# Crystals that contain phosphorus and their calculated density and mean nearest-neighbour distance

The table gives the density and mean nearest-neighbour distance calculated for 12 crystals that contain phosphorus. The calculations were performed with UPET 0.3.1 at the PET-MAD-S 1.6 level.

| crystal | structure | density (g/cm³) | mean nearest-neighbour distance (Å) |
|---|---|---|---|
| NaLiP2F12 | R-3m | 2.5 | 1.6814 |
| GaInP2 | P3m1 | 4.5 | 2.4118 |
| Zr4P4C | I4/mmm | 3.8 | 2.4560 |
| Ga2InAsP2 | P3m1 | 4.7 | 2.4266 |
| Al8Sb3As3P2 | P3m1 | 3.7 | 2.4831 |
| Ga2SnPbAs2P2 | Cm | 6.4 | 2.5448 |
| Al3B3PN5 | P3m1 | 3.2 | 1.7013 |
| InPt5P | P4/mmm | 16.8 | 2.5462 |
| Zn2PH | P-6m2 | 4.2 | 2.3065 |
| Y3BePS4 | P-43m | 3.5 | 2.3817 |
| LuZnAgP2 | P3m1 | 7.3 | 2.5496 |
| Mg3As2P4 | P-43m | 2.9 | 2.4994 |

In most cases, the density is higher where the mean nearest-neighbour distance is larger. This tendency does not hold for Mg3As2P4 and Zn2PH. Although Mg3As2P4 has the larger mean nearest-neighbour distance of the two (2.4994 Å against 2.3065 Å), its density, 2.9 g/cm³, is lower than that of Zn2PH, 4.2 g/cm³. A further exception is found for Al8Sb3As3P2 and GaInP2. Although the mean nearest-neighbour distance of Al8Sb3As3P2 is larger (2.4831 Å against 2.4118 Å), its density is lower (3.7 g/cm³ against 4.5 g/cm³).